## Table: minimum direct gap and ionisation energy of films that contain oxygen

I've put the minimum direct gap and ionisation energy of 15 films that contain oxygen into the table below. The figures come from PBE calculations run in CP2K. The structures had already been relaxed with LDA before any of these calculations.

```
crystal          crystal structure    film  minimum direct gap (eV)  ionisation energy (eV)
ZrSiO4(110)               I4_1/amd   7.0 Å                     4.40                     7.8
TiSiO4(010)                   Cmmm  12.5 Å                     1.06                     7.7
TiO2(110)                 P4_2/mnm  12.9 Å                     2.13                     7.4
HfTiO4(100)                  I-4m2   3.9 Å                     4.12                     7.2
AgTcO4(001)                 I4_1/a   5.5 Å                     1.30                     6.8
LiGaO2(11-20)                 R-3m   5.8 Å                     2.65                     6.0
MgSnO3(0001)                   R-3   9.3 Å                     3.35                     6.0
ScZnAlO4(11-20)                R3m   4.8 Å                     3.09                     5.6
Al2CO(11-20)                 P-6m2   3.4 Å                     2.89                     5.6
SrTiO3(100)                 I4/mcm   5.4 Å                     3.28                     5.5
Ta2O5(010)                    Cmmm  19.4 Å                     2.15                     5.5
LaLuO3(100)                   Pnma   8.8 Å                     3.04                     5.1
Bi2SeO2(101)                I4/mmm   7.3 Å                     1.82                     4.6
ZrHfO4(100)                   Pmmn   5.3 Å                     2.50                     4.6
RbScO2(11-20)                 R-3m   8.0 Å                     2.22                     3.3
```

The ionisation energy does not follow the minimum direct gap in any clear way in this set. Split the table into the 4 crystals that contain titanium and the rest, and the mean ionisation energy is 7.0 eV in the first group and 5.5 eV in the second.

The ionisation energy is highest for ZrSiO4(110), at 7.8 eV, and lowest for RbScO2(11-20), at 3.3 eV. Although TiO2(110) and Ta2O5(010) share nearly the same minimum direct gap, 2.13 eV against 2.15 eV, the ionisation energy of TiO2(110) is 7.4 eV and that of Ta2O5(010) is 5.5 eV, a clear difference.